The volume per atom and density of crystals of space group C2/m

For 11 crystals of space group C2/m, the table gives the volume per atom and density. These are calculated values, obtained with PBEsol in VASP. The mean atomic mass is not a result of the calculations. It follows directly from the formula.

| crystal | volume per atom (Å³) | mean atomic mass (u) | density (g/cm³) |
|---|---|---|---|
| LiInSe | 25.92 | 66.9 | 4.29 |
| ZnAuP3 | 17.93 | 71.1 | 6.58 |
| Al4Pt3 | 16.91 | 99.0 | 9.72 |
| Al13Os4 | 15.24 | 65.4 | 7.12 |
| TiTaSi4 | 14.30 | 56.9 | 6.60 |
| ZrVCo4Si4 | 12.61 | 49.0 | 6.45 |
| V2CrInO8 | 12.45 | 33.1 | 4.41 |
| ZrHf2C3 | 12.38 | 80.7 | 10.82 |
| ZrNb2N3 | 10.90 | 53.2 | 8.10 |
| TaNb2N3 | 10.44 | 68.1 | 10.84 |
| Ta6MnCoC8 | 10.09 | 81.0 | 13.33 |

In this table, LiInSe has the largest volume per atom, at 25.92 Å³, and Ta6MnCoC8 the smallest, at 10.09 Å³. On the whole, a higher density goes with a smaller volume per atom, but not in every case. The trend does not hold for Al4Pt3 and V2CrInO8. With 9.72 g/cm³ against 4.41 g/cm³, Al4Pt3 has the higher density, and still its volume per atom, at 16.91 Å³, is larger than that of V2CrInO8, at 12.45 Å³. The higher density of Al4Pt3 comes from the mass of its atoms. Their average is 99.0 u, against 33.1 u for V2CrInO8, which more than makes up for the larger volume per atom of Al4Pt3. Comparing Al13Os4 with ZrVCo4Si4 gives a further exception. The density is higher for Al13Os4 (7.12 g/cm³ against 6.45 g/cm³), but the volume per atom of Al13Os4 is larger (15.24 Å³ against 12.61 Å³). Density is mean atomic mass over volume per atom, so a larger volume per atom can still give a higher density if the atoms are heavy enough. That is what happens for Al13Os4: its atoms average 65.4 u, while those of ZrVCo4Si4 average 49.0 u. If we split the table, the 3 crystals that contain tantalum come to a mean volume per atom of 11.61 Å³, compared with 15.54 Å³ for the remaining ones.